Log entry: formation energy, Fermi velocity and density of states near the Fermi level of crystals that contain nitrogen

Table of formation energy, Fermi velocity and density of states near the Fermi level for 8 crystals that contain nitrogen. The calculations were done in VASP with rev-vdW-DF2.

| crystal | formation energy (eV/atom) | mean Fermi velocity (×10⁵ m/s) | DOS within 0.2 eV of the Fermi level (states/eV per atom) |
|---|---|---|---|
| PaN (wurtzite) | -1.268 | 1.9 | 1.3 |
| MoN (WC type) | -0.521 | 6.2 | 0.6 |
| AlTlPN (P3m1) | -0.234 | 5.1 | 0.5 |
| FeBN2 (P-6m2) | 0.013 | 3.1 | 0.4 |
| CaRuN2 (R3m) | -0.151 | 2.9 | 0.4 |
| InAuIN (R3m) | 0.374 | 2.6 | 0.3 |
| AuBIN (P3m1) | 0.676 | 2.3 | 0.3 |
| BSbN2 (R3m) | 0.251 | 4.8 | 0.2 |

In most cases the crystal with the higher density of states near the Fermi level has the lower formation energy. Not every pair follows it. For AuBIN the density of states near the Fermi level is 0.3 states/eV per atom and for BSbN2 it is 0.2 states/eV per atom, but the formation energy of AuBIN (0.676 eV/atom) is higher than that of BSbN2 (0.251 eV/atom). The formation energy of AuBIN is highest in the table at 0.676 eV/atom, while that of PaN is lowest at -1.268 eV/atom.